Crystals of space group R3m that contain carbon compared by densities of states near the Fermi level

We calculated the densities of states near the Fermi level of 13 crystals of space group R3m that contain carbon. The method was PW91, and the runs were done in SIESTA. All structures had already been relaxed with PBEsol. The values here were calculated on those structures. The mean atomic mass is given by the composition. The calculations do not produce it.

| crystal | DOS within 0.2 eV of the Fermi level (states/eV per atom) | mean atomic mass (u) |
|---|---|---|
| In2TeC | 0.02 | 92.31 |
| HfTiC | 0.58 | 79.46 |
| Nb3CN | 0.54 | 60.95 |
| Zr3CN | 0.69 | 59.94 |
| ZrTiC | 0.53 | 50.37 |
| NbVCS | 0.53 | 46.98 |
| NbVPC | 0.58 | 46.71 |
| NbVCN | 0.42 | 42.47 |
| NbVBC | 0.47 | 41.67 |
| TaSi4C5 | 0.24 | 35.33 |
| Ti3CN | 0.73 | 33.92 |
| Si5Ge2C3 | 0.23 | 32.17 |
| SiC | 0.15 | 20.05 |

- Ti3CN has the highest density of states near the Fermi level here, 0.73 states/eV per atom. In2TeC has the lowest, 0.02 states/eV per atom.
- Does the mean atomic mass follow the density of states near the Fermi level? In this table, not in any clear way.
- Group the crystals. The 3 that contain silicon have a mean density of states near the Fermi level of 0.21 states/eV per atom. The remaining ones have a mean of 0.51 states/eV per atom.